Below are the calculated defect formation energy and maximum shift of a host atom of 16 point defects in crystals that contain indium. All values come from PBE calculations in the unnamed plane-wave code.

| crystal | crystal structure | defect | defect formation energy (eV) | max. shift of a host atom (Å) |
|---|---|---|---|---|
| GaIn4As5 | Imm2 | As-on-In antisite (site 2 of 2), cell of 30 atoms | 1.535 | 0.03 |
| GaIn6Sb7 | R3m | In-on-Sb antisite (site 5 of 7), cell of 42 atoms | 1.274 | 0.05 |
| Y2Sc2InN5 | C2/m | N vacancy (next to 2 In, 1 Sc and 3 Y), cell of 29 atoms | 2.168 | 0.13 |
| In2SbAs | P-4m2 | Sb-on-As antisite, cell of 32 atoms | 0.236 | 0.14 |
| ScInN2 | R-3m | Sc vacancy, cell of 31 atoms | 8.873 | 0.14 |
| GaInAs2 | Amm2 | Ga-on-In antisite (site 3 of 3), cell of 32 atoms | -0.180 | 0.14 |
| Al3In | R-3m | In-on-Al antisite, −1.5% biaxial strain in the (111) plane, cell of 36 atoms | 0.528 | 0.17 |
| InAgSe2 | I-42d | Ag vacancy, cell of 31 atoms | 0.898 | 0.18 |
| Sc7InN8 | C2/m | Li interstitial, cell of 33 atoms | 2.600 | 0.34 |
| AlInP2 | R3m | Al vacancy (site 3 of 4), cell of 47 atoms | 4.873 | 0.39 |
| InCuSe2 | P-4m2 | O interstitial, cell of 33 atoms | -0.035 | 0.51 |
| AlGa2In3As6 | Cm | O interstitial, cell of 37 atoms | -1.690 | 0.58 |
| AlGaIn2N4 | I-4 | Ga interstitial, cell of 33 atoms | 6.314 | 0.66 |
| In6AsP5 | C222 | P interstitial, cell of 25 atoms | 2.622 | 1.15 |
| GaInSb2 | P-4m2 | Sb vacancy (next to 4 In), cell of 23 atoms | 1.799 | 1.18 |
| AlInBiAs | Pm | As interstitial, cell of 33 atoms | 1.110 | 1.25 |

The maximum shift of a host atom ranges from 0.03 Å for the As-on-In antisite in GaIn4As5 to 1.25 Å for the As interstitial in AlInBiAs. In this table, the maximum shift of a host atom and the defect formation energy show no clear relation.

Defect energies are for neutral defects, with atoms exchanged against the pure elements.